The density of states at the Fermi level and mean nearest-neighbour distance in the following table were computed in Quantum ESPRESSO with PBE, for 6 crystals of space group P-6m2.

```json
[
  {"crystal": "V3Cu3Sn2", "DOS at the Fermi level (states/eV per atom)": 0.791, "mean nearest-neighbour distance (Å)": 2.575},
  {"crystal": "Mn3Cu3Sn2", "DOS at the Fermi level (states/eV per atom)": 0.827, "mean nearest-neighbour distance (Å)": 2.638},
  {"crystal": "LaAgO2", "DOS at the Fermi level (states/eV per atom)": 0.046, "mean nearest-neighbour distance (Å)": 2.405},
  {"crystal": "Sc2Pb2P2C", "DOS at the Fermi level (states/eV per atom)": 0.361, "mean nearest-neighbour distance (Å)": 2.413},
  {"crystal": "GaInCu2Pd2", "DOS at the Fermi level (states/eV per atom)": 0.373, "mean nearest-neighbour distance (Å)": 2.577},
  {"crystal": "Sc2Cd2P2C", "DOS at the Fermi level (states/eV per atom)": 0.094, "mean nearest-neighbour distance (Å)": 2.425}
]
```

As a rule, a higher density of states at the Fermi level goes with a larger mean nearest-neighbour distance in this table, with some exceptions. This does not hold for V3Cu3Sn2 and GaInCu2Pd2. Although V3Cu3Sn2 has a higher density of states at the Fermi level, 0.791 states/eV per atom against 0.373 states/eV per atom, its mean nearest-neighbour distance of 2.575 Å is smaller than the 2.577 Å of GaInCu2Pd2. The smallest mean nearest-neighbour distance belongs to LaAgO2, at 2.405 Å. The largest belongs to Mn3Cu3Sn2, at 2.638 Å.